In LAMMPS 22 Jul 2025, we ran rigid-ion Morse calculations on 7 crystals with the cubic perovskite structure. The table holds the resulting bulk modulus, elastic constant C11 and lattice parameter a. The column with the mean atomic mass was not calculated in the simulations but taken from the formula of each crystal.

<table>
<tr><th>crystal</th><th>bulk modulus (GPa)</th><th>C11 (GPa)</th><th>a (Å)</th><th>mean atomic mass (u)</th></tr>
<tr><td>CaTiO3</td><td>178</td><td>290</td><td>3.848</td><td>27.2</td></tr>
<tr><td>CaGeO3</td><td>215</td><td>334</td><td>3.747</td><td>32.1</td></tr>
<tr><td>SrTiO3</td><td>169</td><td>255</td><td>3.923</td><td>36.7</td></tr>
<tr><td>SrGeO3</td><td>201</td><td>288</td><td>3.828</td><td>41.6</td></tr>
<tr><td>BaTiO3</td><td>163</td><td>227</td><td>4.003</td><td>46.6</td></tr>
<tr><td>SrSnO3</td><td>155</td><td>288</td><td>4.068</td><td>50.9</td></tr>
<tr><td>BaGeO3</td><td>189</td><td>248</td><td>3.916</td><td>51.6</td></tr>
</table>

If you compare the mean atomic mass and the elastic constant C11 column, you will see that a higher mean atomic mass mostly goes with a lower elastic constant C11. Not every pair fits. Take SrSnO3 (mean atomic mass 50.9 u, elastic constant C11 288 GPa) and SrTiO3 (mean atomic mass 36.7 u, elastic constant C11 255 GPa): SrSnO3 has the higher mean atomic mass, yet its elastic constant C11 is higher.

On average, the elastic constant C11 is 257 GPa for the 3 crystals that contain titanium. For the remaining crystals it is 290 GPa. The elastic constant C11 ranges from 227 GPa for BaTiO3 to 334 GPa for CaGeO3. Look at the series CaGeO3 334 GPa, SrGeO3 288 GPa, BaGeO3 248 GPa. One element goes down its group from left to right, and the elastic constant C11 decreases every time.